# Calculated elastic constant C11 and mean nearest-neighbour distance of crystals of space group P4/mmm

Listed below are the elastic constant C11 and mean nearest-neighbour distance of 11 crystals of space group P4/mmm. None of the values is taken from experiment: each was calculated with PBE, with SIESTA used for the runs. It should be kept in mind that such calculations cannot establish whether every crystal listed can be made. Some are known only on paper.

```
crystal	C11 (GPa)	mean nearest-neighbour distance (Å)
NiRu	407.0	2.5980
NaPbO2	150.3	2.3199
LiAgO	136.6	2.1103
Mg2AsH	112.9	2.3144
CdHgS2	111.6	2.7748
Ca2AsH	90.3	2.5628
Na4Mg2CS2	70.8	2.6100
SrLi4S2Br2	53.9	2.5687
SrLi4Se2Br2	44.8	2.6544
SrLi4Te2Br2	34.1	2.8136
Rb5ICl4	21.5	3.3806
```

The elastic constant C11 and the mean nearest-neighbour distance are seen to move in opposite directions in most cases, so that crystals with a higher elastic constant C11 tend to show a smaller mean nearest-neighbour distance. Exceptions do occur. For NiRu, an elastic constant C11 of 407.0 GPa is found together with a mean nearest-neighbour distance of 2.5980 Å, and for Mg2AsH, an elastic constant C11 of 112.9 GPa together with a mean nearest-neighbour distance of 2.3144 Å. Thus NiRu has the higher elastic constant C11, but its mean nearest-neighbour distance is larger.